Films with (11-20) faces: calculated work function, density of states near the Fermi level, mean nearest-neighbour distance and surface energy

Listed below are 13 films with (11-20) faces together with their work function, density of states near the Fermi level, mean nearest-neighbour distance and surface energy, as calculated with LDA in Quantum ESPRESSO 7.5.

| crystal | crystal structure | film | work function (eV) | DOS within 0.2 eV of the Fermi level (states/eV per atom) | mean nearest-neighbour distance (Å) | surface energy (J/m²) |
|---|---|---|---|---|---|---|
| TiWCN(11-20) | P3m1 | 5.7 Å | 4.42 | 0.676 | 2.02 | 3.58 |
| TaNbN2(11-20) | P-6m2 | 5.8 Å | 4.43 | 0.530 | 2.09 | 3.47 |
| AgAu2Sn(11-20) | P-6m2 | 4.2 Å | 4.61 | 0.471 | 2.68 | 0.92 |
| Zr2AlC(11-20) | P6_3/mmc | 4.9 Å | 3.75 | 0.805 | 2.30 | 2.32 |
| PdSb(11-20) | NiAs type | 4.1 Å | 4.37 | 0.575 | 2.58 | 0.84 |
| TiMoN2(11-20) | P-6m2 | 7.1 Å | 4.32 | 0.779 | 2.01 | 2.68 |
| TiVCN(11-20) | R3m | 4.4 Å | 4.26 | 0.506 | 1.97 | 3.48 |
| HfMoCN(11-20) | P3m1 | 5.9 Å | 4.19 | 0.581 | 2.06 | 3.10 |
| WMoN2(11-20) | P6_3/mmc | 4.2 Å | 4.40 | 0.475 | 2.06 | 2.87 |
| ZrHfN2(11-20) | P-6m2 | 7.8 Å | 4.06 | 0.536 | 2.14 | 3.07 |
| NiPd(11-20) | R-3m | 5.3 Å | 5.12 | 1.708 | 2.44 | 2.34 |
| BaSi2(11-20) | P6/mmm | 10.2 Å | 3.32 | 0.319 | 2.70 | 0.57 |
| CoPdO2(11-20) | R-3m | 7.0 Å | 4.93 | 0.552 | 1.86 | 2.04 |

The density of states near the Fermi level spans a range from 0.319 states/eV per atom for BaSi2(11-20) to 1.708 states/eV per atom for NiPd(11-20). No clear connection between the density of states near the Fermi level and the mean nearest-neighbour distance emerges from these data. Averaged over the 3 crystals that contain palladium, the density of states near the Fermi level is 0.945 states/eV per atom, compared with 0.568 states/eV per atom for the remaining ones.